# Computed maximum zone-centre phonon frequency without LO shift and density of states near the Fermi level of crystals of space group P6/mmm

The table below lists the maximum zone-centre phonon frequency without LO shift and density of states near the Fermi level of 14 crystals of space group P6/mmm, calculated with r2SCAN in GPAW.

| crystal | max. phonon at Γ, no LO shift (cm⁻¹) | DOS within 0.2 eV of the Fermi level (states/eV per atom) |
|---|---|---|
| Ta | 153 | 0.99 |
| LaHg2 | 117 | 0.74 |
| LaPb2 | 86 | 0.63 |
| LaCu2 | 183 | 0.60 |
| HfBe2 | 633 | 0.49 |
| LaGa2 | 247 | 0.46 |
| SrGa2 | 221 | 0.40 |
| RhPb | 216 | 0.34 |
| NbAu2 | 172 | 0.31 |
| Zn2Cd | 187 | 0.27 |
| LiZn2 | 303 | 0.25 |
| LiAu2 | 186 | 0.25 |
| Li2Pd | 470 | 0.23 |
| HfB2 | 819 | 0.10 |

On the whole, the density of states near the Fermi level tends to be lower where the maximum zone-centre phonon frequency without LO shift is higher. Compare HfBe2 and LiAu2: the maximum zone-centre phonon frequency without LO shift is higher for HfBe2 (633 cm⁻¹, against 186 cm⁻¹), but the density of states near the Fermi level is higher (0.49 states/eV per atom, against 0.25 states/eV per atom). Of all the crystals here, Ta has the highest density of states near the Fermi level (0.99 states/eV per atom), while HfB2 has the lowest (0.10 states/eV per atom).